## Point defects in crystals that contain oxygen: computed gap between filled and empty levels and maximum atomic spin moment

For 7 point defects in crystals that contain oxygen we compute the gap between filled and empty levels and maximum atomic spin moment with DSH in VASP. The table gives the values. We first relax all structures with r2SCAN and then run the calculations on them.

```
crystal  crystal structure                      defect  gap between filled and empty levels (eV)  max. spin moment of an atom (μB)
SiO2              P4_12_12                    12.5% Fe                                     3.932                              4.22
NbPO5               P4/nmm  Sn-doped, cell of 28 atoms                                     3.548                              0.80
BaZrO3    cubic perovskite   P-doped, cell of 40 atoms                                     2.187                              0.34
LiNbO3                 R-3  Ni-doped, cell of 40 atoms                                     0.000                              1.83
LiO               P6_3/mmc  Be-doped, cell of 32 atoms                                     5.416                              0.47
ZrSiO4              I4_1/a  Ga-doped, cell of 60 atoms                                     0.000                              0.13
BiFeO3                 R3c  Te-doped, cell of 30 atoms                                     1.455                              4.33
```

In this table the gap between filled and empty levels and the maximum atomic spin moment show no clear relation.